Recorded below are the ionisation energy, electron affinity and minimum direct gap of 16 films that contain lithium. Every value was calculated with HSE06@PBE using GPAW 26.7.0. No relaxation was performed at this stage. The structures had already been relaxed with PBEsol.

\begin{tabular}{lrrrrr}
\hline
crystal & crystal structure & film & ionisation energy (eV) & electron affinity (eV) & minimum direct gap (eV) \\
\hline
LiBr(001) & – & 14 Å, Li at the surface & 7.367 & 1.30 & 6.10 \\
Li4SiGeO6(010) & Cm & 9.5 Å & 7.336 & 1.41 & 6.03 \\
NaLiCl2(11-20) & R-3m & 11.3 Å & 7.463 & 1.44 & 6.03 \\
Li2GeO3(100) & Cmc2\_1 & 4.8 Å & 7.424 & 1.95 & 5.47 \\
LiTaO3(11-20) & R3c & 10.3 Å & 8.013 & 2.70 & 5.31 \\
Li3AlGa2O6(010) & C2/m & 13.0 Å & 7.069 & 2.63 & 4.43 \\
Li2S(111) & antifluorite & 9.9 Å & 5.328 & 0.94 & 4.39 \\
Li2AlGaO4(010) & C2/m & 7.1 Å & 7.112 & 2.77 & 4.34 \\
Li2O(111) & antifluorite & 7.9 Å & 5.209 & 0.91 & 4.30 \\
LiHC2O2(010) & P-1 & 4.7 Å & 7.186 & 2.90 & 4.29 \\
LiC(010) & Immm & 21.7 Å & 7.183 & 3.19 & 4.08 \\
LiGaSeS(100) & Pmn2\_1 & 3.9 Å & 6.650 & 3.27 & 3.56 \\
LiInO2(100) & I4\_1/amd & 4.3 Å & 6.590 & 3.39 & 3.52 \\
NaLiY2Se4(010) & C2/m & 10.1 Å & 5.204 & 2.74 & 2.46 \\
LiZnP(110) & – & 8 Å, Li at the surface & 4.547 & 2.51 & 2.29 \\
Li2SnN2(10-11) & P-3m1 & 5.0 Å & 3.943 & 1.82 & 2.21 \\
\hline
\end{tabular}

- The minimum direct gap ranges from 2.21 eV for Li2SnN2(10-11) to 6.10 eV for LiBr(001).
- The minimum direct gap and the ionisation energy broadly go together: crystals whose minimum direct gap is larger mostly have a higher ionisation energy.
- A departure from this is found for Li2S(111) and LiC(010). Although the minimum direct gap of Li2S(111) is larger (4.39 eV versus 4.08 eV), its ionisation energy is lower (5.328 eV versus 7.183 eV).
- The same holds for LiBr(001) relative to LiTaO3(11-20). Its minimum direct gap is larger (6.10 eV against 5.31 eV), while its ionisation energy is lower (7.367 eV against 8.013 eV).
- Li2S(111) and Li2AlGaO4(010) have almost the same minimum direct gap (4.39 eV and 4.34 eV) but a clearly different ionisation energy (5.328 eV and 7.112 eV).